For 13 elemental crystals, we calculated the volume per atom and density with r2SCAN, using the unnamed plane-wave code. The results are collected in the table below.

| crystal | volume per atom (Å³) | density (g/cm³) |
|---|---|---|
| P (I4_1/amd) | 14.98 | 3.43 |
| Ti (bcc) | 17.22 | 4.62 |
| Nb (fcc) | 18.69 | 8.25 |
| Si (Im-3m) | 25.05 | 1.86 |
| As (diamond) | 27.93 | 4.46 |
| Te (bcc) | 28.52 | 7.43 |
| Lu (P6/mmm) | 28.90 | 10.05 |
| Lu (fcc) | 29.20 | 9.95 |
| Te (hcp) | 31.33 | 6.76 |
| Y (P3_121) | 33.37 | 4.42 |
| Sn (P6_3/mmc) | 35.37 | 5.57 |
| Na (Pm-3m) | 39.78 | 0.96 |
| Cs (P4_2/mbc) | 123.79 | 1.78 |

Sorting by the density does not put the volume per atom in any recognisable order here. Keep in mind the relation used throughout: density equals the mean atomic mass divided by the volume per atom, and with u and Å³ as units, a factor of 1.6605 gives g/cm³.